## Calculated density and volume per atom, crystals of space group P4/mmm

The following table holds density and volume per atom of 9 crystals of space group P4/mmm, as computed with PBEsol+D3(BJ) in VASP. We take the mean atomic mass from the formula, not from the calculations.

| crystal | mean atomic mass (u) | density (g/cm³) | volume per atom (Å³) |
|---|---|---|---|
| Al2Cu | 39 | 4.2 | 15.33 |
| BAs | 43 | 5.8 | 12.27 |
| ZrB | 51 | 5.3 | 16.00 |
| FeNi | 57 | 9.1 | 10.43 |
| TiTe2 | 101 | 6.2 | 26.99 |
| In3Sb | 117 | 7.7 | 24.98 |
| FePt | 125 | 16.0 | 13.06 |
| Ta4O | 148 | 16.7 | 14.75 |
| TlPt5P | 173 | 18.6 | 15.40 |

We see a general tendency for a higher mean atomic mass to go with a higher density. Not every pair follows the pattern. For ZrB and BAs, the mean atomic masses are 51 u and 43 u, so ZrB has the higher mean atomic mass, yet the densities are 5.3 g/cm³ and 5.8 g/cm³, and the density of ZrB is the lower one. The larger volume per atom explains why ZrB is less dense than BAs despite its heavier atoms. The volume per atom is 16.00 Å³ for ZrB and 12.27 Å³ for BAs, and density equals mean atomic mass over volume per atom. The density is highest for TlPt5P (18.6 g/cm³) and lowest for Al2Cu (4.2 g/cm³).